## Calculated minimum direct gaps for crystals that contain strontium

Listed here are 9 crystals that contain strontium with their minimum direct gaps, as calculated with LDA in Quantum ESPRESSO 7.5. Before these calculations I relaxed the crystal structures with a different method, PBEsol. The mean atomic mass in the table is not a result of the calculations. It follows directly from the formula.

| crystal | minimum direct gap (eV) | mean atomic mass (u) |
|---|---|---|
| NaSrAs (P-62m) | 0.777 | 62 |
| BaSrTi2O6 (P4mm) | 2.215 | 42 |
| Sr2CaMoO6 (I4/m) | 2.378 | 41 |
| Sr2ZnN2 (I4/mmm) | 0.778 | 54 |
| SrHf2SnO6 (P4/mmm) | 3.005 | 66 |
| Sr3TaIn3Si2O14 (P321) | 2.966 | 46 |
| Sr2PBr (R-3m) | 1.446 | 72 |
| Sr2MgWO6 (I4/m) | 3.004 | 48 |
| K2SrSb2O7 (I4/mmm) | 0.911 | 43 |

The minimum direct gap ranges from 0.777 eV for NaSrAs to 3.005 eV for SrHf2SnO6. Sorting the crystals by mean atomic mass brings no clear order into their minimum direct gap. Among the crystals that contain oxygen, 6 in all, the minimum direct gap averages 2.413 eV. The remaining crystals average 1.000 eV.